For 13 crystals that contain lithium, the Poisson's ratio, shear modulus and elastic constant C13 were calculated with PET-OMat-S using UPET and are given below.

| crystal | Poisson's ratio | shear modulus (GPa) | C13 (GPa) |
|---|---|---|---|
| NaLi6Sc (R-3m) | 0.3769 | 4 | 9 |
| Li2HgI4 (P-42m) | 0.3122 | 5 | 10 |
| Li5MgP (P4/mmm) | 0.2779 | 12 | 15 |
| Li18Si3Pb5 (P3m1) | 0.2688 | 17 | 7 |
| Li2InSb (P4/mmm) | 0.2851 | 18 | 22 |
| LiAsSe2 (R-3m) | 0.2389 | 27 | 21 |
| LiHf2 (I4/mmm) | 0.2223 | 29 | 33 |
| LiCe2ZnIn2 (P-6m2) | 0.2487 | 29 | 27 |
| BaCaLi2As2 (P-3m1) | 0.2065 | 29 | 24 |
| LiFeN (P6_3mc) | 0.3033 | 34 | 35 |
| Li2TaCo3O8 (R-3m) | 0.2916 | 63 | 76 |
| LiRuP (P-62m) | 0.2786 | 70 | 105 |
| LiScC2 (P4/nmm) | 0.2032 | 73 | 25 |

In most cases, the shear modulus is higher where the elastic constant C13 is higher. One departure is seen for LiFeN, whose elastic constant C13 of 35 GPa is higher than the 25 GPa of LiScC2, while its shear modulus of 34 GPa is lower than the 73 GPa of LiScC2. Li2HgI4 and Li18Si3Pb5 constitute a further case that runs counter to the tendency. The elastic constant C13 is higher for Li2HgI4, at 10 GPa versus 7 GPa, whereas the shear modulus is lower for Li2HgI4 (5 GPa) than for Li18Si3Pb5 (17 GPa). The shear modulus ranges from 4 GPa for NaLi6Sc to 73 GPa for LiScC2.